For 7 crystals that contain molybdenum, the product of resistivity and mean free path and formation energy given here were obtained from calculations with PBE, performed in VASP.

| crystal | structure | resistivity × mean free path (×10⁻¹⁶ Ω m²) | formation energy (eV/atom) |
|---|---|---|---|
| MoSiGe | I4mm | 56.1 | -0.2862 |
| HfMoSi | half-Heusler | 21.6 | 0.3524 |
| TiVMoC2 | R3m | 14.0 | -0.5215 |
| TiWMoC2 | R3m | 10.7 | -0.2534 |
| Ni2CuMo | P-6m2 | 8.2 | 0.0873 |
| NbMo | Imma | 7.5 | -0.1181 |
| VMo2N3 | R32 | 7.1 | -0.6453 |

No evident connection between the product of resistivity and mean free path and the formation energy can be discerned in these data.